**Overview of minimum direct gap, ionisation energy and mean nearest-neighbour distance in films with (11-20) faces**

Each of the 14 films with (11-20) faces in the table was calculated with r2SCAN+rVV10 in the unnamed code, and the columns give the resulting minimum direct gap, ionisation energy and mean nearest-neighbour distance.

```
crystal             crystal structure                    film  minimum direct gap (eV)  ionisation energy (eV)  mean nearest-neighbour distance (Å)
Cs2TiBr3Cl3(11-20)                R3m                   7.4 Å                      2.2                     6.8                               2.6671
CdPbSeS(11-20)                    R3m                   4.2 Å                      2.0                     5.3                               2.5748
GaInAs2(11-20)                   P3m1                  10.4 Å                      1.3                     5.3                               2.4977
SrCaCu2P2(11-20)                P-3m1                   8.0 Å                      0.9                     3.5                               2.4678
MgCdS2(11-20)                    P3m1                   6.1 Å                      3.0                     6.4                               2.4183
Zn2AsBr(11-20)                    R3m                   6.1 Å                      1.9                     5.7                               2.3768
CaClF(11-20)                 P6_3/mmc                   3.9 Å                      6.2                     8.4                               2.3708
ZnS(11-20)                   wurtzite                   7.7 Å                      3.2                     6.5                               2.2657
ScInN2(11-20)                       –  7 Å, Sc at the surface                      1.8                     4.7                               2.0589
SrTa2O6(11-20)                  P-31m                  10.6 Å                      4.7                     8.0                               1.9717
ZrZnN2(11-20)                    P3m1                   4.9 Å                      2.1                     4.3                               1.9300
WSiC2(11-20)                     P3m1                   7.7 Å                      0.3                     4.9                               1.8832
SiC2(11-20)                      P3m1                   5.9 Å                      0.7                     5.2                               1.6141
MgCN2(11-20)                 P6_3/mmc                   4.9 Å                      3.3                     5.1                               1.4308
```

Where the minimum direct gap is larger, the ionisation energy is usually higher too. Compare ZrZnN2(11-20) and GaInAs2(11-20): the minimum direct gap is 2.1 eV for ZrZnN2(11-20) and 1.3 eV for GaInAs2(11-20), yet the ionisation energy of ZrZnN2(11-20), 4.3 eV, is lower than that of GaInAs2(11-20), 5.3 eV. The minimum direct gap ranges from 0.3 eV for WSiC2(11-20) to 6.2 eV for CaClF(11-20).